The distance to the site's neighbours and change in volume per atom of scandium-doped crystals from calculation

The following table gives 16 scandium-doped crystals together with their distance to the site's neighbours and change in volume per atom, as obtained from PBEsol calculations run in VASP 6.6.1.

```
crystal     crystal structure                                                                 defect  mean distance to neighbours (Å)  change in volume (%)
CaHgGeSb2               P-6m2                                             Sc-doped, cell of 30 atoms                             3.42                 -2.03
HfV2              cubic Laves                                             Sc-doped, cell of 24 atoms                             3.11                  1.07
HfZn2             cubic Laves                                             Sc-doped, cell of 24 atoms                             3.04                  0.34
Ta3WMo3                   R3m  Sc-doped, −2.25% biaxial strain in the (0001) plane, cell of 28 atoms                             2.94                  0.28
CaSi2                    R-3m                                             Sc-doped, cell of 24 atoms                             2.92                 -2.71
TiAl3                    C2/m                                             Sc-doped, cell of 24 atoms                             2.89                  1.66
CaHfAs2                  R-3m   Sc-doped, −0.5% biaxial strain in the (0001) plane, cell of 28 atoms                             2.73                  0.27
Zr2CS                P6_3/mmc                                             Sc-doped, cell of 32 atoms                             2.32                 -0.11
Mg2OsH6                 Fm-3m                                             Sc-doped, cell of 72 atoms                             2.30                  0.06
TaNbC2                   R-3m                                             Sc-doped, cell of 32 atoms                             2.25                  0.34
SrH2                 fluorite                                             Sc-doped, cell of 48 atoms                             2.16                 -4.16
TiSiC2                   P3m1                                             Sc-doped, cell of 36 atoms                             2.16                  1.09
Ba2TiSnO6               Fm-3m                                             Sc-doped, cell of 40 atoms                             2.11                  0.32
TiSnPb2O6                P4mm                                             Sc-doped, cell of 40 atoms                             2.11                  0.43
Al2GaIn3N6               P3m1                                             Sc-doped, cell of 36 atoms                             2.06                 -0.57
Sr2TiO4                I4/mmm                                             Sc-doped, cell of 35 atoms                             2.05                  1.92
```

Of all the crystals in the table, Sc-doped CaHgGeSb2 has the largest distance to the site's neighbours, at 3.42 Å, and Sc-doped Sr2TiO4 the smallest distance to the site's neighbours, at 2.05 Å. In this table the change in volume per atom and the distance to the site's neighbours show no clear relation to each other. Taking the mean distance to the site's neighbours of the 3 crystals that contain calcium gives 3.02 Å, and the same mean for all the others gives 2.42 Å. Although the change in volume per atom is almost equal for Sc-doped HfV2 (1.07 %) and Sc-doped TiSiC2 (1.09 %), their distance to the site's neighbours differs clearly, 3.11 Å against 2.16 Å.